Consider the following 12 point defects in crystals that contain gallium. Their distance to the site's neighbours and change in volume per atom were calculated using VASP at the PBEsol level, and the results are given in the table.

| crystal | crystal structure | defect | mean distance to neighbours (Å) | change in volume (%) |
|---|---|---|---|---|
| ScAlGaN3 | P3m1 | Pb-doped, cell of 24 atoms | 2.3251 | 3.8 |
| GaAlP2 | Pm | 12.5% Zn | 2.3447 | -0.4 |
| Ga2InN3 | P6_3mc | As-doped, cell of 36 atoms | 2.4027 | 3.9 |
| GaAgTe2 | I-42d | Co-doped, cell of 32 atoms | 2.4684 | -1.6 |
| GaIn2As3 | P3m1 | 5.56% Ge | 2.4757 | -0.4 |
| GaInP2 | P3m1 | Hg-doped, cell of 36 atoms | 2.5272 | 0.8 |
| AlGa2InSb4 | Pmm2 | Ge-doped, cell of 32 atoms | 2.5288 | -1.4 |
| Ga2In4Sb3P3 | Pmm2 | Ge-doped, cell of 24 atoms | 2.6106 | -1.9 |
| Ga2AsN | P-4m2 | Sb-doped, cell of 32 atoms | 2.6328 | 5.7 |
| AlGa4InSb6 | P3m1 | Si-doped, cell of 36 atoms | 2.6506 | 0.3 |
| Ti5Ga3 | P6_3/mcm | 16.7% Zn | 2.7588 | -0.3 |
| MgZrGaRu | F-43m | Sc-doped, cell of 32 atoms | 2.7830 | -0.2 |

Looking down the change in volume per atom column, the values run from -1.9 % for Ge-doped Ga2In4Sb3P3 up to 5.7 % for Sb-doped Ga2AsN. The distance to the site's neighbours does not follow the change in volume per atom in any obvious way here. The 3 crystals that contain nitrogen have a mean change in volume per atom of 4.5 %, while the others average -0.6 %.